# Computed maximum shift of a host atom and defect formation energy of point defects in crystals that contain rubidium

The following values are calculated, not measured: maximum shift of a host atom and defect formation energy for 14 point defects in crystals that contain rubidium, obtained with r2SCAN in VASP.

| crystal | crystal structure | defect | max. shift of a host atom (Å) | defect formation energy (eV) |
|---|---|---|---|---|
| Rb2WCl6 | Fm-3m | Rb interstitial, cell of 37 atoms | 1.96 | −0.01 |
| RbNbO3 | Amm2 | Nb vacancy, cell of 29 atoms | 1.69 | 13.55 |
| RbLuS2 | R-3m | S interstitial, cell of 29 atoms | 1.03 | 1.60 |
| RbH | rock salt | Cu interstitial, cell of 33 atoms | 0.90 | 2.07 |
| Rb3TaO8 | I-42m | O vacancy (site 1 of 2), cell of 23 atoms | 0.80 | −0.01 |
| Rb | hcp | Rb interstitial, cell of 37 atoms | 0.70 | 0.60 |
| Rb4TeS | R-3m | S vacancy, cell of 23 atoms | 0.21 | 4.15 |
| RbIn6Au4 | P-6m2 | In vacancy (11-fold site), cell of 32 atoms | 0.19 | 1.05 |
| Rb2Sn2O3 | R-3m | Rb vacancy (site 2 of 2), cell of 27 atoms | 0.16 | 2.93 |
| RbNiCl3 | P6_3/mmc | Cl vacancy, cell of 29 atoms | 0.15 | 2.59 |
| Rb4Ni3Pd3S8 | C2 | Ni-on-Pd antisite (site 3 of 3), cell of 36 atoms | 0.14 | −0.06 |
| CsRbTeSe4 | Cm | Te-on-Se antisite (site 2 of 2), cell of 28 atoms | 0.13 | 0.20 |
| Rb3NbO8 | I-42m | Rb vacancy (12-fold site), cell of 23 atoms | 0.12 | 4.49 |
| CsRbKCrF6 | F-43m | Cs-on-Rb antisite, cell of 40 atoms | 0.04 | −0.15 |

Of the crystals listed, the Nb vacancy in RbNbO3 has the highest defect formation energy, at 13.55 eV, while the Cs-on-Rb antisite in CsRbKCrF6 has the lowest, at −0.15 eV. The maximum shift of a host atom and the defect formation energy vary largely independently of each other in these data. The defects are neutral, and their energies refer to atoms exchanged with the pure elements.